Band gap and lattice parameter c of crystals with the wurtzite structure, calculated values

The following table gives the band gap and lattice parameter c for 15 crystals with the wurtzite structure. These values come from rSCAN calculations carried out in GPAW.

\begin{tabular}{lrr}
\hline
crystal & band gap (eV) & c (Å) \\
\hline
SnC & 1.252 & 5.821 \\
MgTe & 3.092 & 7.459 \\
MgSe & 3.304 & 6.811 \\
AlSb & 1.383 & 7.174 \\
AlP & 2.287 & 6.347 \\
SiC & 2.677 & 5.050 \\
LiBr & 5.537 & 6.702 \\
LiF & 8.413 & 4.771 \\
LiI & 4.949 & 7.396 \\
GaP & 1.724 & 6.365 \\
LiCl & 6.574 & 6.236 \\
WN & 0.000 & 6.404 \\
ZnSe & 1.923 & 6.560 \\
MgO & 4.229 & 5.027 \\
InP & 1.079 & 6.835 \\
\hline
\end{tabular}

The band gap spans from 0.000 eV for WN to 8.413 eV for LiF. The lattice parameter c and the band gap show no clear relation in this set.